**Minimum direct gaps across crystals that contain germanium**

For 17 crystals that contain germanium, minimum direct gaps were calculated with PBE in Quantum ESPRESSO 7.5 and are tabulated below. Structures were relaxed beforehand with PBEsol. Unlike the other columns, the mean atomic mass is fixed by the formula alone.

| crystal | structure | mean atomic mass (u) | minimum direct gap (eV) |
|---|---|---|---|
| Ge3Sn3N8 | Imm2 | 49.0 | 0.5 |
| SiGe | zinc blende | 50.4 | 1.6 |
| SiGe | R3m | 50.4 | 0.7 |
| ZrGe3O8 | Cmmm | 36.4 | 1.9 |
| SiGe | P6_3/mmc | 50.4 | 0.7 |
| Si7Ge | P-43m | 33.7 | 0.4 |
| Ba3Ge2 | P4_32_12 | 111.5 | 0.5 |
| ZrGeO4 | I4_1/a | 38.0 | 4.1 |
| Ge5Te2Se2S | Cm | 80.8 | 0.3 |
| Si3GeO8 | P321 | 23.7 | 4.6 |
| GeCO4 | Cc | 24.8 | 4.5 |
| Si3Ge | R3m | 39.2 | 1.1 |
| GeO2 | Pbcn | 34.9 | 1.9 |
| Ge3N4 | Fd-3m | 39.1 | 2.3 |
| LaTiAlGeO6 | F-43m | 38.2 | 2.7 |
| Si3Ge3N8 | P-6 | 29.6 | 3.3 |
| HfSi2GeO8 | I-4m2 | 36.3 | 1.7 |

Where the minimum direct gap is larger, the mean atomic mass is usually lower. Compared with Si7Ge, SiGe (zinc blende) has a larger minimum direct gap, 1.6 eV against 0.4 eV, but a higher mean atomic mass, 50.4 u against 33.7 u. Averaged over the 7 crystals that contain oxygen, the minimum direct gap is 3.1 eV. The remaining crystals average 1.1 eV.